Below you will find band gap on the k-point mesh and maximum atomic spin moment of 17 crystals that contain lead. The numbers come from r2SCAN calculations run in VASP. Structural relaxation was done separately and earlier, with PBE+U. A gap below 0.1 eV counts as zero.

```
crystal,structure,gap on the k-point mesh (eV),max. spin moment of an atom (μB)
MnRe6Pb2O18,R-3m,0.00,4.69
Fe2Pb2O7,Ima2,0.00,4.00
Fe4PbO7,C2/c,2.13,3.91
FePb2B2O6,P2_1/c,1.68,3.66
FeGe2Pb2O7,P-42_1m,0.12,3.60
CrTlPbF6,P-31c,2.77,2.87
KCoPbO4,Pnma,0.55,2.81
CoRhPb3O6,C2/c,0.00,2.71
Cr3PbO7,P2_1/m,0.00,2.41
V2PbF8,I4/mmm,1.77,1.90
Mn2SnPb2O8,C2,0.79,1.80
TlNi2PbF9,C2/c,0.66,1.76
NiGe2Pb2O7,P2_12_12,1.81,1.69
VNiPb2O6,C2/m,0.00,1.66
NiPbO3,R3c,0.00,1.61
NiRhPb3O6,R-3c,0.00,1.55
V4SnPb5O15,Cm,1.06,1.01
```

Crystals that contain oxygen (14 of them) average 0.58 eV in band gap on the k-point mesh, compared with 1.73 eV for the remainder. There is no obvious pattern connecting band gap on the k-point mesh with maximum atomic spin moment in the table.